**Table of surface energy, work function, density of states near the Fermi level and mean nearest-neighbour distance for films that contain titanium**

For 7 films that contain titanium I give here the surface energy, work function, density of states near the Fermi level and mean nearest-neighbour distance. The values come from my own calculations with r2SCAN, run in the unnamed code.

| crystal | crystal structure | film | surface energy (J/m²) | work function (eV) | DOS within 0.2 eV of the Fermi level (states/eV per atom) | mean nearest-neighbour distance (Å) |
|---|---|---|---|---|---|---|
| TiSi(110) | Pnma | 4.7 Å | 1.874 | 4.418 | 0.8 | 2.4598 |
| TiAl4Co(010) | Amm2 | 7.8 Å | 1.687 | 4.330 | 0.6 | 2.4977 |
| TiAlCoRu(110) | F-43m | 8.3 Å | 2.751 | 4.500 | 0.5 | 2.4761 |
| HfTiNbN3(11-20) | P3m1 | 6.2 Å | 2.647 | 3.220 | 0.5 | 2.0437 |
| Hf2TiN3(100) | P2_1/m | 16.2 Å | 2.637 | 3.941 | 0.4 | 2.1331 |
| Hf2Ti2C3N(11-20) | R-3m | 7.9 Å | 3.389 | 3.621 | 0.3 | 2.1244 |
| ZrTiC2(11-20) | R-3m | 6.4 Å | 3.269 | 3.325 | 0.2 | 2.0571 |

Where one crystal has a larger mean nearest-neighbour distance than another, its work function is usually larger too. The tendency does not hold for TiAl4Co(010) and TiSi(110): with 2.4977 Å the mean nearest-neighbour distance of TiAl4Co(010) is larger than the 2.4598 Å of TiSi(110), while the work function of TiAl4Co(010), 4.330 eV, is smaller than that of TiSi(110), 4.418 eV. The mean nearest-neighbour distance ranges from 2.0437 Å for HfTiNbN3(11-20) to 2.4977 Å for TiAl4Co(010).